## Crystals of space group P-3m1: bulk modulus, lattice parameter a and Poisson's ratio

The table below gives the bulk modulus, lattice parameter a and Poisson's ratio of 19 crystals of space group P-3m1. All values come from LDA calculations carried out in CP2K.

| crystal | bulk modulus (GPa) | a (Å) | Poisson's ratio |
|---|---|---|---|
| GeBi2Sb2Te7 | 43.94 | 4.2947 | 0.23 |
| Al2S3 | 46.43 | 3.4369 | 0.27 |
| CdH2O2 | 63.49 | 3.4803 | 0.31 |
| ZrSeS | 39.67 | 3.6389 | 0.22 |
| CaH2O2 | 50.72 | 3.5214 | 0.28 |
| TiSnSe4 | 40.96 | 3.6505 | 0.27 |
| ZrTiSe4 | 40.46 | 3.5819 | 0.22 |
| In2Se2S | 36.69 | 3.8723 | 0.32 |
| Al2Ge2Te5 | 40.50 | 4.0426 | 0.29 |
| Al2Ge2Se5 | 44.40 | 3.7458 | 0.29 |
| Sc2AlN3 | 234.39 | 3.0493 | 0.22 |
| Al2SeS | 34.06 | 3.6052 | 0.25 |
| Sb2S3 | 42.79 | 3.8518 | 0.30 |
| BiSe | 47.64 | 4.1896 | 0.27 |
| Al2Ge2S5 | 51.18 | 3.5605 | 0.31 |
| GeSnTe4 | 56.64 | 4.2328 | 0.39 |
| KTlBr2 | 21.99 | 4.4401 | 0.34 |
| SnPb2Te2S | 53.65 | 4.3440 | 0.25 |
| CdPb2Te2S | 57.69 | 4.2962 | 0.31 |

For the bulk modulus, Sc2AlN3 marks the upper end of the table at 234.39 GPa, and KTlBr2 marks the lower end at 21.99 GPa. The lattice parameter a does not follow the bulk modulus in any evident way here. The series Al2Ge2S5 51.18 GPa, Al2Ge2Se5 44.40 GPa, Al2Ge2Te5 40.50 GPa changes only one element, moving down its group, and the bulk modulus drops at each step.